# Computed maximum shift of a host atom and density of states near the Fermi level across point defects in crystals that contain selenium

For 14 point defects in crystals that contain selenium I computed the maximum shift of a host atom and density of states near the Fermi level with rev-vdW-DF2 in VASP, and the results are collected in the table below.

```
crystal      crystal structure                                                                       defect  max. shift of a host atom (Å)  DOS within 0.4 eV of the Fermi level (states/eV per atom)
TaW2MoSe8                 Pmm2                             W-on-Se antisite (site 1 of 4), cell of 24 atoms                            0.1                                                       0.10
PtSe2                CdI2 type  Se interstitial, +2.4% biaxial strain in the (0001) plane, cell of 28 atoms                            1.5                                                       0.35
PtTeSe                   P-3m1                                          Te-on-Se antisite, cell of 24 atoms                            0.1                                                       0.37
Pt2TeSeS2                 P3m1                                            Pt interstitial, cell of 25 atoms                            0.3                                                       0.33
ZrMoTe2Se2                  Pm                            Se-on-Te antisite (3-fold site), cell of 24 atoms                            0.2                                                       0.50
NbW3Se8                   Pmm2                                   Se vacancy (site 4 of 4), cell of 23 atoms                            0.2                                                       0.21
Pt2SnSe6                 P-3m1                                                 Sn vacancy, cell of 35 atoms                            0.3                                                       0.40
Nb2WMoSe8                 Pmm2                                   Nb vacancy (site 2 of 2), cell of 23 atoms                            0.1                                                       0.30
ZrWTe3Se                  P3m1                                                  W vacancy, cell of 23 atoms                            0.1                                                       0.67
PtSeS                     P3m1                             S-on-Se antisite (site 2 of 4), cell of 36 atoms                            0.1                                                       0.24
Nb2W2Te3Se5               P3m1                                   Te vacancy (site 3 of 3), cell of 35 atoms                            0.1                                                       0.46
TiMoTe2Se2                P3m1                                          Se-on-Mo antisite, cell of 24 atoms                            0.2                                                       0.62
TaMoSe2S2                P-6m2                                            Ta interstitial, cell of 25 atoms                            0.2                                                       0.29
TaMoSe4                  P-6m2                                  Se vacancy (next to 3 Ta), cell of 23 atoms                            0.4                                                       0.23
```

The density of states near the Fermi level spans from 0.10 states/eV per atom for the W-on-Se antisite in TaW2MoSe8 up to 0.67 states/eV per atom for the W vacancy in ZrWTe3Se. There is no obvious connection between the density of states near the Fermi level and the maximum shift of a host atom across these crystals. Averaged over the 6 entries that contain tellurium, the density of states near the Fermi level is 0.49 states/eV per atom, while the remaining crystals average 0.27 states/eV per atom.